Computed electron affinity and minimum direct gap of films that contain silicon

This table gives the electron affinity and minimum direct gap of 8 films that contain silicon. The values are results of calculations with r2SCAN in the unnamed plane-wave code. Each structure had first been relaxed with a different method, PBE.

| crystal | crystal structure | film | electron affinity (eV) | minimum direct gap (eV) |
|---|---|---|---|---|
| SiGe(10-10) | R-3m | 3.4 Å, H-capped | 2.9 | 2.5 |
| Si2GeSn(11-20) | P3m1 | 6.1 Å, H-capped | 3.1 | 2.3 |
| Si3Ge2Sn2C3(11-20) | R3m | 3.6 Å | 4.1 | 0.9 |
| Si4Ge2SnC3(11-20) | R3m | 3.5 Å | 4.1 | 0.8 |
| Si3GeSnC3(11-20) | P3m1 | 6.8 Å | 4.3 | 0.5 |
| SiSnC2(11-20) | P6_3mc | 8.4 Å | 4.3 | 0.5 |
| Si2GeC(110) | Pmn2_1 | 12.7 Å | 4.4 | 0.4 |
| Si2Ge5C3(11-20) | R3m | 6.9 Å | 4.4 | 0.3 |

An inverse trend is visible. Crystals with a larger electron affinity mostly show a smaller minimum direct gap.